## Computed values of elastic constant C33, minimum optical phonon frequency and Debye temperature for crystals of four elements

For 17 crystals of four elements, the elastic constant C33, minimum optical phonon frequency and Debye temperature were obtained from PET-OMat-S calculations carried out with UPET 0.3.1, and the results are collected in the following table.

| crystal | C33 (GPa) | min. optical phonon at Γ (cm⁻¹) | elastic Debye temperature (K) |
|---|---|---|---|
| FeNi3CuPt3 (P-4m2) | 269 | 87.1 | 329.75 |
| CoNi2IrSi8 (P4mm) | 206 | 82.0 | 386.50 |
| LaYRh6Sn4 (P6/mmm) | 276 | -66.9 | 318.86 |
| Mn2CoCuSb2 (R3m) | 163 | 83.1 | 316.77 |
| Zn6Te3SeS2 (P31m) | 103 | 45.5 | 240.22 |
| In6Sb3As2P (P3m1) | 80 | 22.9 | 202.66 |
| Zn5TeSe2S2 (I-4m2) | 78 | 47.2 | 278.80 |
| ScAl2GaN4 (I-4) | 224 | 218.9 | 654.35 |
| MnFe3Ni3Pd (P4mm) | 285 | 73.2 | 422.63 |
| Al4NiIrRu2 (R-3m) | 363 | 142.9 | 506.52 |
| LaZn2GaAs (P4/nmm) | 105 | 36.9 | 221.85 |
| Mg2Co3Ni3C2 (P-4m2) | 337 | 110.3 | 528.08 |
| Al4Ni2AgRu (R-3m) | 226 | 82.0 | 410.69 |
| Ti3Al2Mo3C4 (P3m1) | 331 | 65.2 | 627.91 |
| ZrWMo2N4 (P-3m1) | 680 | 97.2 | 668.53 |
| Ba2Zr2Ge3O12 (R-3) | 117 | 69.7 | 384.70 |
| YAlInN3 (P3m1) | 357 | 103.5 | 521.42 |

As a rule, those crystals whose Debye temperature is higher also have an elastic constant C33 that is higher. An exception is ScAl2GaN4 compared with MnFe3Ni3Pd. Its Debye temperature is higher: 654.35 K versus 422.63 K. Its elastic constant C33 is lower: 224 GPa versus 285 GPa.

CoNi2IrSi8 and LaYRh6Sn4 also run against the tendency: the Debye temperature is higher for CoNi2IrSi8, at 386.50 K compared with 318.86 K, while the elastic constant C33 of CoNi2IrSi8, 206 GPa, is lower than that of LaYRh6Sn4, 276 GPa. The Debye temperature is highest for ZrWMo2N4, with 668.53 K, and lowest for In6Sb3As2P, with 202.66 K. The negative entries among the phonon frequencies represent imaginary modes, and a structure that has them is not stable in the form for which they were computed.